### Calculated mean nearest-neighbour distance, density and shear modulus for crystals of space group Pm-3m that contain arsenic

The following table gathers the mean nearest-neighbour distance, density and shear modulus of 11 crystals of space group Pm-3m that contain arsenic. All values come from calculations with PET-OMAD-S, carried out in UPET.

| crystal | mean nearest-neighbour distance (Å) | density (g/cm³) | shear modulus (GPa) |
|---|---|---|---|
| Sc4AsP3 | 2.6455 | 3.898 | 56.4 |
| Y4AsP3 | 2.8211 | 4.840 | 51.8 |
| GaAl3As4 | 2.6289 | 5.145 | 28.5 |
| La4AsP3 | 3.0192 | 5.456 | 17.7 |
| La4As3P | 3.0547 | 5.909 | 17.2 |
| Ga3AlAs4 | 2.6456 | 6.007 | 25.2 |
| Sn4AsP3 | 2.7819 | 6.197 | 40.0 |
| Y4BiAs3 | 2.9447 | 6.417 | 42.9 |
| Sn4SbAs3 | 2.9071 | 6.939 | 27.8 |
| Zr4As3N | 2.6195 | 6.971 | 61.4 |
| Sn4Sb3As | 3.0006 | 7.030 | 26.7 |

The table suggests that the mean nearest-neighbour distance generally runs against the shear modulus: crystals whose shear modulus is higher mostly have a mean nearest-neighbour distance that is smaller. Y4BiAs3 is one case that doesn't fit. Its shear modulus of 42.9 GPa is higher than the 25.2 GPa of Ga3AlAs4. Its mean nearest-neighbour distance of 2.9447 Å is larger than the 2.6456 Å of Ga3AlAs4.

The shear modulus is highest for Zr4As3N, where it reaches 61.4 GPa, and lowest for La4As3P, where it comes to 17.2 GPa. Consider Sc4AsP3 56.4 GPa, Y4AsP3 51.8 GPa, La4AsP3 17.7 GPa. Here one element moves down its group of the periodic table, and the shear modulus drops steadily from one member to the next.